Results for crystals of the CsCl type: volume per atom and density

Below are calculated values for 8 crystals of the CsCl type. The table gives the volume per atom and density, computed with PBE0 in VASP 6.6.1. The mean atomic mass is not a result of the calculations. It follows from the formula.

| crystal | volume per atom (Å³) | mean atomic mass (u) | density (g/cm³) |
|---|---|---|---|
| AlRu | 13.2 | 64 | 8.1 |
| BaTe | 38.2 | 132 | 5.8 |
| MoSe | 14.9 | 87 | 9.7 |
| ZnO | 9.3 | 41 | 7.3 |
| NaI | 33.0 | 75 | 3.8 |
| CsI | 49.0 | 130 | 4.4 |
| ZnCu | 13.1 | 64 | 8.2 |
| HfGe | 18.8 | 126 | 11.1 |

Of all crystals in the table, CsI has the largest volume per atom and ZnO the smallest. As a tendency, the volume per atom is larger in crystals whose mean atomic mass is higher. BaTe and CsI go against this. BaTe has a higher mean atomic mass (132 u against 130 u), yet its volume per atom is smaller (38.2 Å³ against 49.0 Å³).